**Calculated shear modulus, density and elastic constant C44 for crystals that contain ruthenium**

This table collects 12 crystals that contain ruthenium. Their shear modulus, density and elastic constant C44 were calculated with UPET 0.3.1 at the PET-OMat-S level.

| crystal | structure | shear modulus (GPa) | density (g/cm³) | C44 (GPa) |
|---|---|---|---|---|
| VRu3 | Cu3Au type | 121 | 10.7 | 171 |
| TaRu9W2 | P-3m1 | 145 | 13.9 | 126 |
| NiPt2Ru | P4/mmm | 98 | 16.0 | 109 |
| Al8Pt5Ru3 | Pm-3m | 60 | 11.0 | 100 |
| Sc4Al3Ru | Im-3m | 58 | 4.1 | 98 |
| TiGaRu2 | P4/mmm | 89 | 9.4 | 93 |
| Co4RuSi10 | I4/mmm | 66 | 5.1 | 87 |
| Ga2IrRu | P4/mmm | 87 | 12.8 | 80 |
| Ta2NbRu3 | P4/mmm | 72 | 13.0 | 69 |
| CoRu2Si6 | P-3m1 | 39 | 5.5 | 62 |
| MnCo2RuSn2 | P-3m1 | 64 | 9.6 | 57 |
| Pd2RuMo3Si3 | P3m1 | 27 | 7.6 | 27 |

Looking at shear modulus and density side by side, most crystals with a higher shear modulus also show a higher density. One exception is VRu3. Its shear modulus is higher than that of Ta2NbRu3 (121 GPa against 72 GPa), yet its density is lower (10.7 g/cm³ against 13.0 g/cm³). If you split the table, the 3 crystals that contain silicon come to a mean density of 6.1 g/cm³, compared with 11.2 g/cm³ for the rest. The highest density in this set belongs to NiPt2Ru (16.0 g/cm³). The lowest belongs to Sc4Al3Ru (4.1 g/cm³).